For 12 films that contain phosphorus, we calculated the mean nearest-neighbour distance and surface energy with PET-OMAD-S as implemented in UPET 0.3.1.

```json
[
  {"crystal": "ReP3(001)", "crystal structure": "Pnma", "film": "5.2 Å", "mean nearest-neighbour distance (Å)": 2.265, "surface energy (J/m²)": 1.889},
  {"crystal": "Al2GaP3(100)", "crystal structure": "I-4m2", "film": "5.8 Å", "mean nearest-neighbour distance (Å)": 2.335, "surface energy (J/m²)": 1.017},
  {"crystal": "ZnBeGeSnP4(100)", "crystal structure": "I-4", "film": "8.1 Å", "mean nearest-neighbour distance (Å)": 2.279, "surface energy (J/m²)": 0.987},
  {"crystal": "B2PN(11-20)", "crystal structure": "R3m", "film": "7.3 Å", "mean nearest-neighbour distance (Å)": 1.632, "surface energy (J/m²)": 0.820},
  {"crystal": "SrCaZn4P4(010)", "crystal structure": "C2/m", "film": "8.0 Å", "mean nearest-neighbour distance (Å)": 2.474, "surface energy (J/m²)": 0.804},
  {"crystal": "Al5SbAs3P(010)", "crystal structure": "Cm", "film": "6.1 Å", "mean nearest-neighbour distance (Å)": 2.428, "surface energy (J/m²)": 0.791},
  {"crystal": "AlGa4P5(11-20)", "crystal structure": "R3m", "film": "3.9 Å", "mean nearest-neighbour distance (Å)": 2.285, "surface energy (J/m²)": 0.749},
  {"crystal": "LiZnP(110)", "crystal structure": "half-Heusler", "film": "14.2 Å", "mean nearest-neighbour distance (Å)": 2.422, "surface energy (J/m²)": 0.709},
  {"crystal": "Al6Sb2AsP3(100)", "crystal structure": "C2", "film": "12.3 Å", "mean nearest-neighbour distance (Å)": 2.415, "surface energy (J/m²)": 0.704},
  {"crystal": "InP(110)", "crystal structure": "zinc blende", "film": "8.4 Å", "mean nearest-neighbour distance (Å)": 2.523, "surface energy (J/m²)": 0.687},
  {"crystal": "Ga2PN(11-20)", "crystal structure": "P3m1", "film": "7.1 Å", "mean nearest-neighbour distance (Å)": 2.000, "surface energy (J/m²)": 0.460},
  {"crystal": "Li3PSe2S2(110)", "crystal structure": "Fmm2", "film": "14.4 Å", "mean nearest-neighbour distance (Å)": 2.238, "surface energy (J/m²)": 0.325}
]
```

The largest mean nearest-neighbour distance in the table belongs to InP(110), at 2.523 Å, and the smallest mean nearest-neighbour distance to B2PN(11-20), at 1.632 Å. We find no clear link between the mean nearest-neighbour distance and the surface energy in this set. ReP3(001) and Li3PSe2S2(110) have nearly the same mean nearest-neighbour distance, 2.265 Å and 2.238 Å, but their surface energy differs clearly, 1.889 J/m² against 0.325 J/m².